### Calculated volume per atom, transverse speed of sound and bulk modulus of crystals of three elements

Here are the volume per atom, transverse speed of sound and bulk modulus I calculated for 8 crystals of three elements, using r2SCAN as implemented in the unnamed code.

| crystal | structure | volume per atom (Å³) | transverse speed of sound (km/s) | bulk modulus (GPa) |
|---|---|---|---|---|
| Ta5Mo3N8 | Amm2 | 10.391 | 3.85 | 358.76 |
| HfNbC2 | I4_1/amd | 11.816 | 4.51 | 279.62 |
| Ta8NiPt3 | P422 | 17.055 | 2.53 | 245.49 |
| NiRuSi2 | P2_1 | 11.996 | 3.78 | 230.31 |
| Mg2TaO3 | P-3m1 | 9.709 | 3.96 | 209.96 |
| NaCoO2 | R-3m | 9.276 | 4.53 | 159.49 |
| Hg3SeS2 | Imm2 | 27.164 | 1.36 | 55.49 |
| BeSO4 | I-4 | 11.633 | 3.83 | 36.21 |

- The highest transverse speed of sound belongs to NaCoO2 and the lowest transverse speed of sound belongs to Hg3SeS2, with values of 4.53 km/s and 1.36 km/s.
- The transverse speed of sound tends to move opposite to the volume per atom, in the sense that crystals whose volume per atom is larger mostly have a lower transverse speed of sound.
- Not every pair fits, though. HfNbC2 has a volume per atom of 11.816 Å³ and Ta5Mo3N8 one of 10.391 Å³, so HfNbC2 is the one with the larger volume per atom, and still its transverse speed of sound of 4.51 km/s is higher than the 3.85 km/s of Ta5Mo3N8.